Values of shear modulus, volume per atom and formation energy for 19 crystals of four elements follow. They were calculated with SevenNet-0 in SevenNet.

```
crystal            shear modulus (GPa)  volume per atom (Å³)  formation energy (eV/atom)
W2Mo4Si3C3 (P321)                 67.5                12.912                      -0.237
WMoSiN (Pmm2)                     51.6                13.205                      -0.275
HfCo2Si4Ge (Pm)                   35.4                14.938                      -0.354
AlGaInAs3 (Cm)                    23.4                25.525                      -0.361
ZnBe2Cd2Te5 (R3m)                 13.6                29.066                      -0.387
CuSbSO (R3m)                       8.3                18.571                      -0.502
Ta3NbCr2N6 (P3)                   58.3                10.938                      -0.717
AlCuSeS (Cc)                      25.6                20.363                      -0.729
ZnCd2CuO4 (Pm)                    19.3                14.285                      -0.947
Y3InP2N2 (P4/mmm)                 52.1                19.219                      -0.961
BaCuAgO2 (C2/c)                   22.3                18.354                      -1.282
CaMgAsCl (Pmm2)                   15.4                25.239                      -1.288
ZnCdGeO4 (Imma)                   49.2                12.242                      -1.369
HfTiCO (R3m)                      55.6                11.238                      -1.796
CaSc2CO2 (I4/mmm)                 41.3                15.323                      -2.071
Lu2YBi3O9 (P31m)                  19.9                14.421                      -2.366
Ca2ZrRuO6 (C2/m)                  59.5                12.697                      -2.519
YAlGa2O6 (Cm)                     42.2                11.965                      -2.519
Sr2HfTiO6 (P4/m)                  96.7                13.141                      -3.286
```

A larger volume per atom tends to go with a lower shear modulus, with some exceptions. Y3InP2N2 is an exception: its volume per atom is larger than that of ZnCd2CuO4 (19.219 Å³ against 14.285 Å³), yet its shear modulus is higher (52.1 GPa against 19.3 GPa). With volume per atom values of 13.205 Å³ and 13.141 Å³, WMoSiN and Sr2HfTiO6 are close, yet their shear modulus differs clearly: 51.6 GPa against 96.7 GPa.